## Survey of defect formation energy and density of states near the Fermi level across point defects in crystals that contain gallium

The following 10 point defects in crystals that contain gallium were calculated with LDA. The program was VASP 6.6.1. The table shows their defect formation energy and density of states near the Fermi level.

\begin{tabular}{lrrrr}
\hline
crystal & crystal structure & defect & defect formation energy (eV) & DOS within 0.4 eV of the Fermi level (states/eV per atom) \\
\hline
AlGa3Sb2As2 & P3m1 & Sb vacancy (site 2 of 2), cell of 31 atoms & 2.22 & 0.11 \\
GaInSbAs & R3m & Sb-on-Ga antisite, cell of 52 atoms & 1.14 & 0.14 \\
Ga2InSbAs2 & P3m1 & Ga-on-As antisite (next to 3 Ga and 1 In), cell of 24 atoms & 1.37 & 0.22 \\
LiMg2Ga & Heusler & Li-on-Ga antisite, cell of 32 atoms & 0.56 & 0.23 \\
Nb2GaC & P6\_3/mmc & H interstitial, cell of 33 atoms & 0.04 & 0.38 \\
AlGaBiAs & R3m & Ga vacancy, cell of 27 atoms & 1.64 & 0.27 \\
Li2GaRh & F-43m & Rh vacancy, cell of 31 atoms & 1.21 & 0.33 \\
LaGa3Pd & I-4m2 & Ga vacancy (5-fold site), cell of 24 atoms & 1.64 & 0.55 \\
Al2Ga2PN3 & Pmm2 & Al-on-Ga antisite (next to 4 N), cell of 32 atoms & -1.75 & 0.05 \\
GaAuTe2 & P3m1 & Te vacancy (next to 1 Au and 3 Ga), cell of 35 atoms & 1.41 & 0.30 \\
\hline
\end{tabular}

Of all entries, the Ga vacancy in LaGa3Pd has the highest density of states near the Fermi level (0.55 states/eV per atom). At the other end stands the Al-on-Ga antisite in Al2Ga2PN3, with 0.05 states/eV per atom. No clear connection between the density of states near the Fermi level and the defect formation energy can be seen here. The defect energies are for neutral defects. Atoms are taken to be exchanged with the pure elements.